Table of density of states near the Fermi level and Fermi velocity for crystals of space group P3m1

For 10 crystals of space group P3m1, we worked out the density of states near the Fermi level and Fermi velocity. The method was rev-vdW-DF2, and the program was Quantum ESPRESSO 7.5. The table shows the values. We did not calculate the mean atomic mass. It comes directly from the formula of each crystal.

| crystal | DOS within 0.2 eV of the Fermi level (states/eV per atom) | mean atomic mass (u) | mean Fermi velocity (×10⁵ m/s) |
|---|---|---|---|
| CoNiPI | 0.708 | 68.88 | 3.03 |
| TaInPI | 0.570 | 113.41 | 2.66 |
| TlAuAsCl | 0.559 | 127.93 | 3.05 |
| AlTlPN | 0.474 | 69.09 | 5.09 |
| ZrPbAsN | 0.422 | 96.84 | 6.80 |
| HgBiS2 | 0.419 | 118.42 | 4.33 |
| GePbC2 | 0.272 | 75.96 | 5.32 |
| GePbTeC | 0.238 | 104.86 | 12.29 |
| GaInBiN | 0.201 | 101.88 | 9.51 |
| AlSbPN | 0.154 | 48.43 | 5.40 |

Crystals with a higher Fermi velocity mostly have a lower density of states near the Fermi level. This is a trend, not a strict rule. The trend does not hold for ZrPbAsN and GePbC2. ZrPbAsN has a Fermi velocity of 6.80 ×10⁵ m/s and GePbC2 one of 5.32 ×10⁵ m/s. Still, the density of states near the Fermi level of ZrPbAsN is higher: 0.422 states/eV per atom against 0.272 states/eV per atom. The highest density of states near the Fermi level belongs to CoNiPI, with 0.708 states/eV per atom. The lowest density of states near the Fermi level belongs to AlSbPN, with 0.154 states/eV per atom.